Computed longitudinal speed of sound and lattice thermal conductivity at 300 K for crystals that contain arsenic

We calculated the longitudinal speed of sound and lattice thermal conductivity at 300 K of 6 crystals that contain arsenic. The method was PET-OMAD-S. The calculations ran in UPET.

```
crystal     structure  longitudinal speed of sound (km/s)  lattice thermal conductivity at 300 K (W/(m K))
Al2GaAs3         P3m1                                5.21                                            34.36
AlGa2As3        I-4m2                                4.89                                            26.57
Al2InAs3        I-4m2                                4.82                                            16.56
Al2InAs3         Imm2                                4.82                                            17.81
AlGa3InAs5        R3m                                4.56                                            14.81
In2BiAs         I-42d                                3.17                                             3.25
```

Crystals with a higher longitudinal speed of sound mostly have a higher lattice thermal conductivity at 300 K as well. The highest longitudinal speed of sound in the table belongs to Al2GaAs3, at 5.21 km/s. The lowest belongs to In2BiAs, at 3.17 km/s.